### Table of work function and density of states near the Fermi level for films with (110) faces

The 14 films with (110) faces in this table are compared by work function and density of states near the Fermi level. The calculations used PBEsol and were run in CP2K 2026.2. The structures used here come from an earlier relaxation with r2SCAN.

```
crystal           crystal structure    film  work function (eV)  DOS within 0.2 eV of the Fermi level (states/eV per atom)
Ta2CN(110)                   Cmc2_1   8.2 Å                 3.1                                                       0.44
Zr5Te4(110)                    I4/m   7.6 Å                 3.8                                                       0.49
Cd(110)                      I4/mmm  13.6 Å                 4.0                                                       0.30
LiPd2Ge(110)                Heusler   6.4 Å                 4.1                                                       0.46
YPt2Ge2(110)                 P4/nmm   6.3 Å                 4.4                                                       0.68
MgGaNi2(110)                Heusler   8.3 Å                 4.4                                                       0.50
TiNb2Mo3(110)                P4/mmm   9.0 Å                 4.7                                                       1.05
Al3NiCuPt(110)                 P4mm   6.3 Å                 4.7                                                       0.38
TiTaSi2Ge2(110)                F222   6.3 Å                 4.8                                                       0.53
Al5Ni2PtRu2(110)             P4/mmm   6.4 Å                 4.8                                                       0.50
NiPdSi2(110)                   Pmm2   9.1 Å                 4.9                                                       0.25
NbW4(110)                    I4/mmm   6.7 Å                 5.0                                                       0.97
NiSi(110)                      Pmmn   8.8 Å                 5.0                                                       0.24
NiRu(110)                    P4/mmm   7.2 Å                 5.1                                                       1.73
```

The density of states near the Fermi level is highest for NiRu(110) (1.73 states/eV per atom) and lowest for NiSi(110) (0.24 states/eV per atom). In this set of crystals, work function and density of states near the Fermi level appear to be unrelated.